Below you will find 16 crystals with the antifluorite structure with their lattice parameter a, maximum zone-centre phonon frequency without LO shift and Debye temperature, all of them computed with PBE in VASP 6.6.1.

\begin{tabular}{lrrr}
\hline
crystal & a (Å) & max. phonon at Γ, no LO shift (cm⁻¹) & elastic Debye temperature (K) \\
\hline
Be2B & 4.5704 & 690 & 1236.26 \\
Li2Te & 6.5148 & 295 & 270.88 \\
Hg2Sn & 7.0948 & 73 & 44.38 \\
Al2Au & 6.0583 & 251 & 285.67 \\
Ga2Au & 6.2041 & 136 & 163.58 \\
Mg2Ge & 6.4138 & 249 & 438.39 \\
Zn2Pt & 5.9771 & 159 & 144.39 \\
In2Cd & 7.0065 & 107 & 94.63 \\
K2Se & 7.7521 & 115 & 190.44 \\
Mg2Si & 6.3598 & 274 & 568.10 \\
Na2S & 6.5588 & 197 & 362.55 \\
Li2S & 5.7122 & 371 & 589.45 \\
Ir2Sb & 6.0691 & 217 & 258.03 \\
Al2Cu & 5.7861 & 272 & 479.89 \\
Al2Pt & 5.9443 & 286 & 286.96 \\
K2S & 7.4674 & 156 & 237.91 \\
\hline
\end{tabular}

On the whole, the Debye temperature tends to be higher where the maximum zone-centre phonon frequency without LO shift is higher. Compare Li2Te and Mg2Ge: the maximum zone-centre phonon frequency without LO shift is higher for Li2Te (295 cm⁻¹, against 249 cm⁻¹), but the Debye temperature is lower (270.88 K, against 438.39 K).

A further case is Al2Au compared with Na2S. Their maximum zone-centre phonon frequency without LO shift values are 251 cm⁻¹ and 197 cm⁻¹, so the higher maximum zone-centre phonon frequency without LO shift belongs to Al2Au, while their Debye temperature values are 285.67 K and 362.55 K, which means the Debye temperature of Al2Au is lower. The lowest maximum zone-centre phonon frequency without LO shift belongs to Hg2Sn, at 73 cm⁻¹. The highest belongs to Be2B, at 690 cm⁻¹. In the series Li2S 371 cm⁻¹, Na2S 197 cm⁻¹, K2S 156 cm⁻¹, only one element changes, moving down a group of the periodic table, and the maximum zone-centre phonon frequency without LO shift falls at every step.